# Mean nearest-neighbour distance and band gap of crystals of space group Cm

For each of 14 crystals of space group Cm, the workflow calculated the mean nearest-neighbour distance and band gap with r2SCAN, using the unnamed plane-wave code. The results are collected in the following table.

<table>
<tr><th>crystal</th><th>mean nearest-neighbour distance (Å)</th><th>band gap (eV)</th></tr>
<tr><td>Y4AlGaN6</td><td>2.06</td><td>2.129</td></tr>
<tr><td>ScAlIn2N4</td><td>2.00</td><td>1.684</td></tr>
<tr><td>VW2Si4Ge2</td><td>2.57</td><td>0.000</td></tr>
<tr><td>Co3Ni3Sn4S4</td><td>2.30</td><td>0.000</td></tr>
<tr><td>Si3GeSnPb3</td><td>2.56</td><td>0.000</td></tr>
<tr><td>Y2TiSiO7</td><td>1.80</td><td>4.832</td></tr>
<tr><td>HfSnS4</td><td>2.45</td><td>0.534</td></tr>
<tr><td>In7Sb4As3</td><td>2.71</td><td>0.000</td></tr>
<tr><td>Al6Sb3As2P</td><td>2.48</td><td>0.915</td></tr>
<tr><td>Al5In2Sb6As</td><td>2.64</td><td>1.006</td></tr>
<tr><td>Co3Rh2Ir</td><td>2.53</td><td>0.000</td></tr>
<tr><td>Al5In2Sb3AsP3</td><td>2.49</td><td>0.938</td></tr>
<tr><td>TiAu4Pt4</td><td>2.74</td><td>0.000</td></tr>
<tr><td>Zr3SnO8</td><td>2.00</td><td>4.422</td></tr>
</table>

The two properties tend to move in opposite directions: where the band gap is larger, the mean nearest-neighbour distance is usually smaller. Not every pair fits the tendency. The band gap of Al5In2Sb6As (1.006 eV) is larger than that of Co3Ni3Sn4S4 (0.000 eV), but the mean nearest-neighbour distance of Al5In2Sb6As, 2.64 Å, is larger than the 2.30 Å found for Co3Ni3Sn4S4. Some of these crystals exist only on paper, and calculations like these cannot show whether all of them can be made.